### Aluminium vacancies: defect formation energy and outward shift of the neighbours

The following values are calculated, not measured: defect formation energy and outward shift of the neighbours for 12 aluminium vacancies, obtained with PET-OMat-S+D3(BJ) in UPET.

\begin{tabular}{lrrrr}
\hline
crystal & crystal structure & defect & defect formation energy (eV) & mean outward shift of neighbours (Å) \\
\hline
Al2GaP3 & Cm & Al vacancy (site 4 of 4), cell of 23 atoms & 3.935 & 0.23 \\
Al2GaInO6 & R3 & Al vacancy (site 2 of 2), cell of 39 atoms & 11.560 & 0.25 \\
Al4GeO8 & C2/m & Al vacancy (4-fold site), cell of 25 atoms & 12.131 & 0.13 \\
AlP & zinc blende & Al vacancy, cell of 31 atoms & 5.410 & -0.14 \\
AlB2P3 & P3m1 & Al vacancy, cell of 23 atoms & 1.223 & -0.34 \\
ScAlInN3 & P3m1 & Al vacancy, cell of 23 atoms & 7.450 & 0.14 \\
Al2SeS & P-6m2 & Al vacancy (next to 1 Al and 3 S), +1.5\% biaxial strain in the (0001) plane, cell of 31 atoms & 2.450 & -0.44 \\
GaAlP2 & R3m & Al vacancy, cell of 27 atoms & 2.957 & -0.07 \\
AlGa3Sb4 & Pmm2 & Al vacancy, cell of 31 atoms & 1.805 & -0.39 \\
AlH3 & Fd-3m & Al vacancy, cell of 63 atoms & 6.551 & -0.15 \\
Al2TeSe & R3m & Al vacancy (next to 1 Al and 3 Te), cell of 51 atoms & 1.453 & -0.71 \\
Al2GaInN4 & P222\_1 & Al vacancy (site 2 of 2), cell of 31 atoms & 9.415 & 0.21 \\
\hline
\end{tabular}

As a rule, though not without exceptions, a higher defect formation energy goes together with a larger outward shift of the neighbours in this table. One departure from the trend: the Al vacancy in Al4GeO8 has a higher defect formation energy than the Al vacancy in Al2GaP3 (12.131 eV versus 3.935 eV), while its outward shift of the neighbours is smaller (0.13 Å versus 0.23 Å). Likewise, the Al vacancy in Al2SeS has a higher defect formation energy than the Al vacancy in AlB2P3 (2.450 eV compared with 1.223 eV), while the outward shift of the neighbours of the Al vacancy in Al2SeS, -0.44 Å, is smaller than the -0.34 Å found for the Al vacancy in AlB2P3. The defects are neutral, and their energies refer to atoms exchanged with the pure elements.